### Calculated longitudinal speed of sound and elastic constant C13 for crystals of space group P-4m2 that contain selenium

In the following table, 7 crystals of space group P-4m2 that contain selenium are compared by their longitudinal speed of sound and elastic constant C13. These values come from calculations with SevenNet-l3i5 in SevenNet.

| crystal | longitudinal speed of sound (km/s) | C13 (GPa) |
|---|---|---|
| Li2VSe2 | 3.68 | 22.51 |
| LiInSe2 | 3.41 | 23.00 |
| In3AgAs2Se2 | 3.64 | 39.65 |
| Sc3AgAs2Se2 | 3.71 | 40.00 |
| Zn2TeSe | 3.87 | 43.83 |
| Al3AgAs2Se2 | 4.26 | 45.75 |
| Zn2SeS | 4.65 | 54.49 |

Crystals with a higher longitudinal speed of sound mostly have a higher elastic constant C13 as well, although this is a tendency and not a strict rule. Li2VSe2 departs from this tendency: its longitudinal speed of sound is higher than that of LiInSe2 (3.68 km/s against 3.41 km/s), yet its elastic constant C13 is lower (22.51 GPa against 23.00 GPa). Li2VSe2 and In3AgAs2Se2 are almost equal in longitudinal speed of sound, at 3.68 km/s and 3.64 km/s, yet they differ clearly in elastic constant C13, which is 22.51 GPa for Li2VSe2 and 39.65 GPa for In3AgAs2Se2. Among these crystals, the longitudinal speed of sound is highest for Zn2SeS (4.65 km/s) and lowest for LiInSe2 (3.41 km/s).